**Computed densities of states near the Fermi level of crystals of space group Pnma**

Calculated values of densities of states near the Fermi level follow for 10 crystals of space group Pnma. Method: PBE. Program: FLEUR. All geometries come from a prior relaxation with PBEsol. Note on the mass column: it is taken from the formula and was not calculated.

| crystal | DOS within 0.2 eV of the Fermi level (states/eV per atom) | mean atomic mass (u) |
|---|---|---|
| CrB | 0.82 | 31.40 |
| FeB | 0.77 | 33.33 |
| TiSi | 0.29 | 37.98 |
| CrP | 0.82 | 41.48 |
| ZrSi | 0.26 | 59.65 |
| NbP | 0.38 | 61.94 |
| HfSi | 0.22 | 103.29 |
| WP | 0.39 | 107.41 |
| PtSi | 0.22 | 111.58 |
| PdSn | 0.23 | 112.56 |

- The trend is negative. Crystals whose mean atomic mass is higher usually show a lower density of states near the Fermi level.
- Compare WP and ZrSi. Mean atomic mass: 107.41 u and 59.65 u. Density of states near the Fermi level: 0.39 states/eV per atom and 0.26 states/eV per atom. So WP has the higher mean atomic mass but the higher density of states near the Fermi level.
- Mean density of states near the Fermi level: 0.25 states/eV per atom for the 4 crystals that contain silicon, 0.57 states/eV per atom for the rest.
- The density of states near the Fermi level decreases step by step down the group: TiSi 0.29 states/eV per atom, ZrSi 0.26 states/eV per atom, HfSi 0.22 states/eV per atom.